### Crystals of space group R-3m and their basal-plane lattice thermal conductivity at 300 K and density

This table covers 11 crystals of space group R-3m. Their basal-plane lattice thermal conductivity at 300 K and density were calculated with PET-OMAD-S using UPET. Unlike the other columns, the mean atomic mass requires no calculation beyond the formula.

<table>
<tr><th>crystal</th><th>basal-plane lattice thermal conductivity at 300 K (W/(m K))</th><th>density (g/cm³)</th><th>mean atomic mass (u)</th></tr>
<tr><td>YTlSe2</td><td>1.31</td><td>6.7</td><td>112.81</td></tr>
<tr><td>Ca2AsI</td><td>2.07</td><td>3.9</td><td>70.49</td></tr>
<tr><td>RbBiS2</td><td>2.08</td><td>5.3</td><td>89.64</td></tr>
<tr><td>RbLaS2</td><td>2.16</td><td>4.0</td><td>72.12</td></tr>
<tr><td>Mg3ZnS4</td><td>2.40</td><td>3.3</td><td>33.32</td></tr>
<tr><td>NaInS2</td><td>3.05</td><td>4.0</td><td>50.48</td></tr>
<tr><td>YScAl2N4</td><td>10.15</td><td>4.8</td><td>30.48</td></tr>
<tr><td>MgZnO2</td><td>10.52</td><td>5.3</td><td>30.42</td></tr>
<tr><td>ScGaN2</td><td>11.58</td><td>5.8</td><td>35.67</td></tr>
<tr><td>Sc3InN4</td><td>13.24</td><td>5.5</td><td>38.21</td></tr>
<tr><td>B</td><td>97.94</td><td>2.5</td><td>10.81</td></tr>
</table>

Between YTlSe2, at 1.31 W/(m K), and B, at 97.94 W/(m K), lie all other basal-plane lattice thermal conductivities at 300 K of the table. A higher basal-plane lattice thermal conductivity at 300 K goes, on the whole, with a lower mean atomic mass. Compared with YScAl2N4, Sc3InN4 has a higher basal-plane lattice thermal conductivity at 300 K, 13.24 W/(m K) against 10.15 W/(m K). Even so, its mean atomic mass of 38.21 u is higher than that of YScAl2N4, 30.48 u.